### Density and volume per atom for a set of crystals that contain lead

Here are the density and volume per atom I calculated for 14 crystals that contain lead, using SevenNet-0 as implemented in SevenNet. I included the mean atomic mass, though it comes from the formula alone and not from the calculations.

```
crystal                    mean atomic mass (u)  density (g/cm³)  volume per atom (Å³)
BaAl2Pb3Bi2O12 (I4mm)                        71              8.5                  13.9
SnPbO3 (R3c)                                 75              8.8                  14.1
CsInPb2F6 (R3)                               78              5.6                  22.9
CdPb5S6 (C2/m)                              112              7.1                  26.1
Au4PbBi (F-43m)                             201             15.0                  22.2
SrTi2PbO6 (I4mm)                             49              6.2                  13.0
NbFePb2O6 (P4/mmm)                           66              8.2                  13.4
SnPbO3 (cubic perovskite)                    75              8.8                  14.0
ZrTiPb2O6 (I4mm)                             65              7.6                  14.2
GeSnPbC (P3m1)                              103              7.6                  22.5
ZrRuPb2O6 (R3m)                              70              8.4                  13.9
PbZrO3 (Amm2)                                69              7.6                  15.2
BaTi2PbO6 (P4/mmm)                           54              6.9                  12.8
PbAs2O6 (P-31m)                              50              6.3                  13.3
```

The volume per atom ranges from 12.8 Å³ for BaTi2PbO6 up to 26.1 Å³ for CdPb5S6. The mean atomic mass follows the volume per atom fairly well, in the sense that crystals whose volume per atom is larger mostly have a higher mean atomic mass too. ZrTiPb2O6 and BaAl2Pb3Bi2O12 go against the trend. With a volume per atom of 14.2 Å³, ZrTiPb2O6 lies above BaAl2Pb3Bi2O12 at 13.9 Å³, while its mean atomic mass is lower, at 65 u against 71 u.